This table covers 8 crystals that contain cadmium and gives bulk modulus, transverse speed of sound and longitudinal speed of sound for each. The values come from r2SCAN+D4 calculations run in VASP.

\begin{tabular}{lrrr}
\hline
crystal & bulk modulus (GPa) & transverse speed of sound (km/s) & longitudinal speed of sound (km/s) \\
\hline
CdS (rock salt) & 85.79 & 2.497 & 4.77 \\
Cd2SeS (P4/mmm) & 78.63 & 2.398 & 4.45 \\
Mg3CdTe3S (Pmm2) & 43.44 & 1.935 & 3.95 \\
CaCd (CsCl type) & 36.06 & 2.179 & 3.76 \\
MgCdHg2Te3S (Pm) & 43.81 & 1.486 & 3.16 \\
KCdSb (P4/nmm) & 26.54 & 1.712 & 3.08 \\
CdHg3Te3S (Pmm2) & 44.89 & 1.344 & 2.94 \\
CsCdSb (P4/nmm) & 20.69 & 1.330 & 2.46 \\
\hline
\end{tabular}

The highest bulk modulus belongs to CdS (85.79 GPa), and the lowest bulk modulus to CsCdSb (20.69 GPa). Where the bulk modulus is higher, the longitudinal speed of sound is mostly higher too. Compare CdHg3Te3S with CaCd. The bulk modulus is 44.89 GPa for CdHg3Te3S and 36.06 GPa for CaCd. The longitudinal speed of sound is 2.94 km/s and 3.76 km/s. So CdHg3Te3S has the higher bulk modulus and yet the lower longitudinal speed of sound. Averaged over the 5 crystals that contain sulfur, the bulk modulus is 59.31 GPa. Over all other crystals it is 27.76 GPa.